Crystals that contain aluminium: volume per atom, formation energy and density

UPET calculations with PET-MAD-S 1.6 give the volume per atom, formation energy and density listed here for 20 crystals that contain aluminium.

| crystal | structure | volume per atom (Å³) | formation energy (eV/atom) | density (g/cm³) |
|---|---|---|---|---|
| TiAl4Cu | I4/mmm | 18.4 | 0.019 | 3.302 |
| Al5Ag | C2/m | 16.1 | -0.002 | 4.183 |
| Mg14AlSb | P-6m2 | 22.2 | -0.026 | 2.281 |
| Al8Cu2AgAu | C222 | 15.9 | -0.087 | 5.625 |
| BaAlAuH6 | F-43m | 12.8 | -0.153 | 5.284 |
| AlB3As2P2 | R3m | 14.5 | -0.162 | 3.872 |
| AlIn5Sb6 | P-4m2 | 34.0 | -0.236 | 5.420 |
| LiAlSi | half-Heusler | 17.2 | -0.240 | 1.990 |
| Ba4SrAl9 | R3m | 27.3 | -0.298 | 3.823 |
| Al3GaSb3As | Pm | 27.7 | -0.303 | 4.434 |
| AlGaIn4As6 | Cm | 26.5 | -0.414 | 5.258 |
| Al3InSbP3 | Pmm2 | 23.8 | -0.475 | 3.574 |
| GaAlAs2 | Pmn2_1 | 22.9 | -0.529 | 4.471 |
| AlGaIn2N4 | Cm | 13.2 | -0.543 | 6.033 |
| Al7Ga2As6P3 | Cm | 22.1 | -0.605 | 3.641 |
| Al3InAsPN2 | Pm | 16.7 | -0.611 | 4.090 |
| Al3AsP2 | Cm | 21.3 | -0.691 | 2.831 |
| ScAlGaInN4 | Pm | 12.9 | -0.994 | 5.023 |
| Zn2AlCuS4 | I-42m | 19.0 | -1.007 | 3.819 |
| Al4As3F3 | Cm | 18.0 | -1.734 | 3.599 |

In this table the density and the volume per atom show no clear relation. The density of a crystal is its mean atomic mass over its volume per atom. For mass in u and volume in Å³, the factor 1.6605 converts the result to g/cm³. Of all crystals here, AlIn5Sb6 has the largest volume per atom and BaAlAuH6 the smallest. Split by whether they contain antimony, the crystals give mean volume per atom values of 26.9 Å³ (4 crystals) and 18.4 Å³ (the rest).